### Calculated distance to the site's neighbours and change in volume per atom for selenium-doped crystals

For 14 selenium-doped crystals, the distance to the site's neighbours and change in volume per atom given below were calculated with PBE using GPAW.

<table>
<tr><th>crystal</th><th>crystal structure</th><th>defect</th><th>mean distance to neighbours (Å)</th><th>change in volume (%)</th></tr>
<tr><td>Ga3Sb2As</td><td>P3m1</td><td>Se-doped, cell of 24 atoms</td><td>2.664</td><td>1.591</td></tr>
<tr><td>CdSnSbP</td><td>R3m</td><td>Se-doped, cell of 28 atoms</td><td>2.775</td><td>1.370</td></tr>
<tr><td>Li3P</td><td>P6_3/mmc</td><td>Se-doped, cell of 24 atoms</td><td>2.733</td><td>1.324</td></tr>
<tr><td>GaAlAs2</td><td>R3m</td><td>Se-doped, cell of 28 atoms</td><td>2.590</td><td>1.186</td></tr>
<tr><td>Cu3AsS4</td><td>Pmn2_1</td><td>Se-doped, cell of 32 atoms</td><td>2.428</td><td>1.086</td></tr>
<tr><td>Al2S3</td><td>R-3c</td><td>Se-doped, cell of 30 atoms</td><td>2.522</td><td>1.042</td></tr>
<tr><td>MnS</td><td>rock salt</td><td>Se-doped, cell of 32 atoms</td><td>2.630</td><td>0.963</td></tr>
<tr><td>GaInAs2</td><td>P3m1</td><td>Se-doped, cell of 36 atoms</td><td>2.707</td><td>0.753</td></tr>
<tr><td>ZnS</td><td>P6_3mc</td><td>Se-doped, cell of 48 atoms</td><td>2.447</td><td>0.651</td></tr>
<tr><td>Cu3TeS3Cl</td><td>Cm</td><td>Se-doped, +0.5% biaxial strain in the (11-20) plane, cell of 32 atoms</td><td>2.384</td><td>0.363</td></tr>
<tr><td>GaSb</td><td>zinc blende</td><td>Se-doped, cell of 32 atoms</td><td>2.658</td><td>-0.027</td></tr>
<tr><td>K2IBr</td><td>P4/mmm</td><td>Se-doped, cell of 32 atoms</td><td>3.576</td><td>-0.092</td></tr>
<tr><td>CdTe</td><td>zinc blende</td><td>Se-doped, cell of 32 atoms</td><td>2.714</td><td>-1.180</td></tr>
<tr><td>Na3ICl2</td><td>P-3m1</td><td>Se-doped, cell of 24 atoms</td><td>3.043</td><td>-2.877</td></tr>
</table>

The change in volume per atom and the distance to the site's neighbours vary here without a clear connection. The change in volume per atom ranges from -2.877 % for Se-doped Na3ICl2 to 1.591 % for Se-doped Ga3Sb2As.